# Calculated degree of spin polarisation near the Fermi level, maximum atomic spin moment and Fermi velocity for crystals that contain manganese

For 12 crystals that contain manganese, the degree of spin polarisation near the Fermi level, maximum atomic spin moment and Fermi velocity were calculated with rSCAN in VASP and collected in the table below. The crystal structures had been relaxed beforehand with PBE. The mean atomic mass came from the formula alone and needed no calculation.

| crystal | degree of spin polarisation (%) | max. spin moment of an atom (μB) | mean atomic mass (u) | mean Fermi velocity (×10⁵ m/s) |
|---|---|---|---|---|
| MnAlAu2 (Heusler) | 32.55 | 4.05 | 118.97 | 9.2 |
| MnAlGa2 (Heusler) | 38.70 | 3.96 | 55.34 | 8.5 |
| MnZn3 (Cu3Au type) | 44.47 | 3.57 | 62.77 | 6.7 |
| Mn2NiAu (P4/mmm) | 39.57 | 4.00 | 91.38 | 5.7 |
| Mn2NiAg (P4/mmm) | 27.01 | 3.98 | 69.11 | 5.2 |
| MnPt3 (Cu3Au type) | 19.67 | 4.04 | 160.04 | 4.7 |
| MnNi3 (Cu3Au type) | 31.39 | 3.63 | 57.75 | 4.6 |
| NbMnP2 (P-3m1) | 29.99 | 2.72 | 52.45 | 3.7 |
| MnFe3 (P4/mmm) | 34.32 | 3.02 | 55.62 | 3.1 |
| MnFeNi2 (C2/m) | 68.06 | 3.44 | 57.04 | 2.9 |
| MnCo2Ni (I4/mmm) | 63.80 | 3.62 | 57.87 | 2.8 |
| MnGaCo2 (Heusler) | 10.37 | 3.08 | 60.63 | 2.4 |

The crystals with the higher Fermi velocity generally also had the larger maximum atomic spin moment. An exception was MnAlGa2: its Fermi velocity of 8.5 ×10⁵ m/s was higher than the 4.7 ×10⁵ m/s of MnPt3, yet its maximum atomic spin moment, 3.96 μB, was smaller than that of MnPt3, 4.04 μB. The tendency did not hold for NbMnP2 and MnCo2Ni either. Of the two, NbMnP2 had the higher Fermi velocity (3.7 ×10⁵ m/s, against 2.8 ×10⁵ m/s for MnCo2Ni), and yet the maximum atomic spin moment of NbMnP2, 2.72 μB, was smaller than the 3.62 μB of MnCo2Ni.